# Table of density and volume per atom for crystals of space group I-43m

Using VASP 6.6.1 and PBE, we calculated the density and volume per atom for 9 crystals of space group I-43m, and the table shows the results. The mean atomic mass is simply worked out from the formula, not calculated like the other properties.

| crystal | density (g/cm³) | mean atomic mass (u) | volume per atom (Å³) |
|---|---|---|---|
| GaIr4 | 16.0 | 167.7 | 17.4 |
| LaPd3P | 8.6 | 97.8 | 18.9 |
| Pd4B | 9.4 | 87.3 | 15.4 |
| SnS4 | 3.3 | 49.4 | 24.5 |
| ScZr3N4 | 6.7 | 46.8 | 11.7 |
| Al4Cu | 3.1 | 34.3 | 18.4 |
| P4C | 3.2 | 27.2 | 14.2 |
| Na | 1.0 | 23.0 | 37.9 |
| AlB3P4 | 3.3 | 22.9 | 11.6 |

Here mean atomic mass and density go hand in hand. Where the mean atomic mass is higher, the density is usually higher too. The trend does not hold for Al4Cu and AlB3P4. With 34.3 u against 22.9 u, Al4Cu is the one whose mean atomic mass is higher, but its density is lower (3.1 g/cm³ against 3.3 g/cm³). Al4Cu is the less dense of the two even though its atoms are heavier. The reason is that they take up more room: 18.4 Å³ per atom against 11.6 Å³ for AlB3P4. Density is mean atomic mass divided by volume per atom, so the extra volume more than cancels the extra mass. Of all the crystals here, GaIr4 has the highest density (16.0 g/cm³) and Na the lowest (1.0 g/cm³).